Calculation setup: r2SCAN, code VASP. The table gives band gaps for 8 crystals that contain nitrogen. All calculations use structures relaxed previously with PBEsol. Unlike the other columns, mean atomic mass follows from the formula and was not calculated.

```
crystal    structure  mean atomic mass (u)  band gap (eV)
YInN2         P4/mmm                    58           0.00
Sn3N4           P6_3                    59           0.56
YSc2AlN4         R3m                    33           0.57
Sc2In2BN5        R3m                    40           1.32
TiNb5N6        P-6m2                    50           0.00
Ta2N       CdI2 type                   125           0.00
HfNb4VN6        P3m1                    57           0.00
Al2GaInN4     P4/mmm                    37           1.76
```

The 3 crystals that contain indium have a mean band gap of 1.03 eV, the rest a mean of 0.23 eV. There is an inverse tendency between mean atomic mass and band gap. Where the mean atomic mass is higher, the band gap is mostly smaller. Sn3N4 goes against this: its mean atomic mass is higher than that of TiNb5N6 (59 u against 50 u), yet its band gap is larger (0.56 eV against 0.00 eV).